# Density and mean nearest-neighbour distance for a set of crystals that contain sulfur

The table below lists the density and mean nearest-neighbour distance of 11 crystals that contain sulfur. All values were calculated with PBE in VASP 6.6.1.

| crystal | structure | density (g/cm³) | mean nearest-neighbour distance (Å) |
|---|---|---|---|
| Pb5TeS4 | P-1 | 7.473 | 2.986 |
| InTl2SbS4 | I-42m | 5.313 | 2.689 |
| Cd5Te2Se2S | Cm | 5.325 | 2.677 |
| ZnHg3Se2S2 | I4/mmm | 8.345 | 2.671 |
| K2TaNbS6 | Fm-3m | 3.918 | 2.633 |
| Zn4Te2SeS | P4mm | 5.795 | 2.583 |
| Zr2WSnS8 | C2/m | 4.343 | 2.488 |
| Zn3Hg2TeSe2S2 | Pm | 6.054 | 2.486 |
| Cs2Al2S3O | R-3m | 3.130 | 2.414 |
| MnGeS3 | R3c | 4.183 | 2.354 |
| Co3Sn2SeS | R3m | 7.668 | 2.329 |

Knowing the mean nearest-neighbour distance of a crystal here tells you little about its density, because the two do not track each other in any clear way. A mean density of 6.637 g/cm³ is found for the 5 crystals that contain selenium, against 4.727 g/cm³ for the remaining ones.